The table lists the gap between filled and empty levels and maximum shift of a host atom of 6 point defects in crystals that contain zirconium, calculated with PBE in GPAW.

```
crystal	crystal structure	defect	gap between filled and empty levels (eV)	max. shift of a host atom (Å)
CsRbZrCl6	F-43m	Li interstitial, cell of 37 atoms	0.000	0.107
ZrHf2Se3S3	–	S vacancy (next to 1 Hf and 2 Zr), sheet, cell of 26 atoms	0.000	0.345
ZrHfTi2O8	I-4m2	Zr-on-Ti antisite (site 2 of 2), cell of 36 atoms	3.611	0.116
Sr2ZrTiO6	I4/m	Ti-on-Sr antisite, cell of 30 atoms	0.000	0.509
ZrHfGe2O8	I-4	Ge vacancy (site 1 of 2), cell of 23 atoms	0.346	0.200
ZrSiO4	I4_1/a	Zr-on-Si antisite, cell of 24 atoms	4.190	0.273
```

Here the gap between filled and empty levels says little about the maximum shift of a host atom.